# Data set of films that contain silicon with density of states near the Fermi level and mean nearest-neighbour distance

In this table, 11 films that contain silicon appear with their density of states near the Fermi level and mean nearest-neighbour distance. None of the numbers were measured. All were calculated with PBE in GPAW.

```
crystal        crystal structure                     film  DOS within 0.2 eV of the Fermi level (states/eV per atom)  mean nearest-neighbour distance (Å)
TaSiC2(11-20)             P6_3mc                    6.4 Å                                                      0.249                                 1.91
WSiC2(10-10)              P6_3mc                   13.4 Å                                                      0.437                                 1.91
Co2CuSi3(111)                  –  12 Å, Cu at the surface                                                      0.453                                 2.30
MoSiC2(11-20)                R3m                    7.8 Å                                                      0.471                                 1.89
PdSi(001)                   Pnma                    9.3 Å                                                      0.507                                 2.44
W3MoSi8(010)                Cmmm                    7.9 Å                                                      0.558                                 2.55
WSiGe(110)                  I4mm                    9.2 Å                                                      0.618                                 2.56
SrSi(001)                   Cmcm                    8.1 Å                                                      0.650                                 2.83
W3Si4As2(001)                  –  12 Å, As at the surface                                                      0.723                                 2.64
TiRuSi(001)                 Pnma                    3.6 Å                                                      1.037                                 2.43
TiNbSi2(100)                Immm                    3.6 Å                                                      1.151                                 2.54
```

Sorting by mean nearest-neighbour distance brings out a trend: the density of states near the Fermi level is mostly higher where the mean nearest-neighbour distance is larger, even if not in every case. For W3MoSi8(010) and TiRuSi(001) the tendency is reversed: mean nearest-neighbour distance 2.55 Å against 2.43 Å, density of states near the Fermi level 0.558 states/eV per atom against 1.037 states/eV per atom, so W3MoSi8(010) has the larger mean nearest-neighbour distance but the lower density of states near the Fermi level.